**Data on density of states near the Fermi level and work function for films with (100) faces**

This table gives the density of states near the Fermi level and work function of 10 films with (100) faces. Every value was computed with HSE06 using the unnamed plane-wave code. Before the calculations, each structure was relaxed with r2SCAN.

```
crystal	crystal structure	film	DOS within 0.2 eV of the Fermi level (states/eV per atom)	work function (eV)
TiAu4(100)	I4/m	6.5 Å	0.545	4.905
V8N(100)	P4_2/mnm	12.9 Å	0.717	4.843
TaPd8(100)	I4/mmm	12.4 Å	0.420	4.655
HfCo4Ge6(100)	I-42m	9.2 Å	0.282	4.455
Zn3Ru(100)	I4/mmm	5.6 Å	0.583	4.386
NbW8(100)	I4/mmm	19.0 Å	0.476	4.340
Sr2Cu3O5(100)	Cmmm	3.9 Å	0.306	4.331
Nb8Au(100)	I4/mmm	19.3 Å	0.812	3.766
Ba2Cu3O5(100)	Cmmm	5.9 Å	0.215	3.624
Nb2Ni(100)	I4/mcm	12.3 Å	0.796	3.552
```

In this set, knowing the density of states near the Fermi level of a crystal says little about its work function. The 3 crystals that contain niobium have a mean work function of 3.886 eV, the others one of 4.457 eV.